Computed elastic constant C11, Poisson's ratio and electronic permittivity across crystals of space group I-4

The calculations used PBEsol in VASP and cover 12 crystals of space group I-4. For each, the table gives the elastic constant C11, Poisson's ratio and electronic permittivity.

| crystal | C11 (GPa) | Poisson's ratio | electronic relative permittivity |
|---|---|---|---|
| AlGaAg2S4 | 94.97 | 0.367 | 6.72 |
| ZnIn2S4 | 50.61 | 0.267 | 6.40 |
| CaAl2Se4 | 74.68 | 0.271 | 6.07 |
| HfSnS4 | 17.32 | 0.248 | 5.81 |
| SiGe5N8 | 283.37 | 0.277 | 5.53 |
| Zn2GaPN4 | 287.56 | 0.272 | 5.51 |
| ZrHfTiGeO8 | 400.51 | 0.397 | 5.43 |
| LiPbBO4 | 134.15 | 0.310 | 4.62 |
| GaPO4 | 55.70 | 0.190 | 2.46 |
| ScAsO4 | 26.97 | 0.198 | 2.44 |
| ScSbO4 | 22.23 | 0.228 | 2.43 |
| ScPO4 | 82.47 | 0.384 | 2.29 |

No consistent trend connects the electronic permittivity with the Poisson's ratio in this table. Moving one element down its group gives the series ScPO4 2.29, ScAsO4 2.44, ScSbO4 2.43, and the electronic permittivity shows no steady trend. Not all crystals considered here are necessarily possible to make. Some exist only on paper, and calculations of this kind do not decide the question.